# Computed formation energies for a set of crystals of space group R3m that contain carbon

Values of formation energies are given for 10 crystals of space group R3m that contain carbon. They were obtained from r2SCAN calculations run in the unnamed code. Mean atomic mass: computed from the formula, independent of the calculations.

<table>
<tr><th>crystal</th><th>mean atomic mass (u)</th><th>formation energy (eV/atom)</th></tr>
<tr><td>HfAlCN</td><td>57.87</td><td>−0.99</td></tr>
<tr><td>TiWCN</td><td>64.43</td><td>−0.79</td></tr>
<tr><td>Ti7NbC4</td><td>39.67</td><td>−0.76</td></tr>
<tr><td>TaMoCN</td><td>75.73</td><td>−0.55</td></tr>
<tr><td>HfMoC</td><td>95.48</td><td>−0.44</td></tr>
<tr><td>NbAlC</td><td>43.97</td><td>−0.34</td></tr>
<tr><td>TaC</td><td>96.48</td><td>−0.22</td></tr>
<tr><td>HgSnCO</td><td>86.83</td><td>0.05</td></tr>
<tr><td>Cu4SeC4S3N4</td><td>33.34</td><td>0.13</td></tr>
<tr><td>Si7C</td><td>26.08</td><td>0.22</td></tr>
</table>

No clear relation between formation energy and mean atomic mass appears in this table. Extremes of formation energy: maximum 0.22 eV/atom (Si7C), minimum −0.99 eV/atom (HfAlCN).